## Point defects in crystals that contain sulfur: maximum atomic spin moment and maximum gap near the Fermi level

The following table collects calculated values of the maximum atomic spin moment and maximum gap near the Fermi level for 13 point defects in crystals that contain sulfur. Each value was obtained with HSEsol, as implemented in VASP. Each crystal structure had first been relaxed using PBE+D3(BJ).

```
crystal      crystal structure                                             defect  max. spin moment of an atom (μB)  max. gap near the Fermi level (eV)
Mo4SeS7                   P3m1                                           3.57% Br                              0.31                                0.20
WMoTe2S2                  P3m1                         Cl-doped, cell of 24 atoms                              0.34                                0.27
Mo2TeSe2S                 P3m1         Se vacancy (site 1 of 2), cell of 23 atoms                              0.01                                0.36
SnS2                    P6_3mc                         As-doped, cell of 24 atoms                              0.27                                0.43
Al4SeS3                   P3m1                          P-doped, cell of 32 atoms                              0.24                                0.60
MoS2                  P6_3/mmc                         Re-doped, cell of 24 atoms                              0.34                                0.64
WMoS4                    P-6m2                         Cl-doped, cell of 24 atoms                              0.21                                0.78
Sb2S3                     Pnma                                            4.17% P                              0.26                                0.87
SbSI                      Pnma                                           12.5% Te                              0.44                                0.97
SnSbPS6                     R3                         Ga-doped, cell of 36 atoms                              0.06                                1.08
Ga3In5Se5S3                 Cm  Se-on-In antisite (site 5 of 5), cell of 32 atoms                              0.37                                1.11
Al2SeS                   P-6m2                          I-doped, cell of 72 atoms                              0.01                                1.47
Ga3InS4                   P3m1                                           2.78% Cl                              0.05                                1.73
```

In this table, the maximum gap near the Fermi level and the maximum atomic spin moment show no clear relation.